Calculated band gap and electron affinity for films that contain silver

Computed values of the band gap and electron affinity are given for 11 films that contain silver. We used PBEsol within VASP.

```
crystal          crystal structure                    film  band gap (eV)  electron affinity (eV)
AgAuTe(100)                   Cmcm                   4.4 Å           1.84                     3.5
InAgSe2(11-20)                R-3m                   3.9 Å           2.34                     3.6
AlAgO2(10-10)             P6_3/mmc                   7.5 Å           1.14                     4.1
Ag6TeO6(10-11)                 R-3                  10.0 Å           0.23                     5.3
GaAgAsBr(010)                   Cc                   8.3 Å           1.12                     3.9
LiAgCl2(10-10)                R-3m                   4.3 Å           1.48                     3.8
Ag2O(111)                        –  11 Å, O at the surface           0.39                     4.7
GaAgTeSe(11-20)               P3m1                   3.8 Å           1.73                     4.0
AgCl(001)                rock salt                   5.4 Å           1.27                     4.5
Zn2AgBO4(100)                I-42m                   4.7 Å           1.12                     5.2
CuAgBr2(11-20)                 R3m                   8.1 Å           0.99                     4.5
```

The band gap reaches its maximum of 2.34 eV for InAgSe2(11-20). Its minimum, 0.23 eV, belongs to Ag6TeO6(10-11). Crystals with a larger band gap tend to have a smaller electron affinity. The trend is not strict. AgCl(001) and GaAgAsBr(010) run against this trend. AgCl(001) has the larger band gap (1.27 eV against 1.12 eV). Yet its electron affinity is larger (4.5 eV against 3.9 eV). We separate the 4 crystals that contain oxygen from the rest. Their mean band gap is 0.72 eV, against 1.54 eV for the others.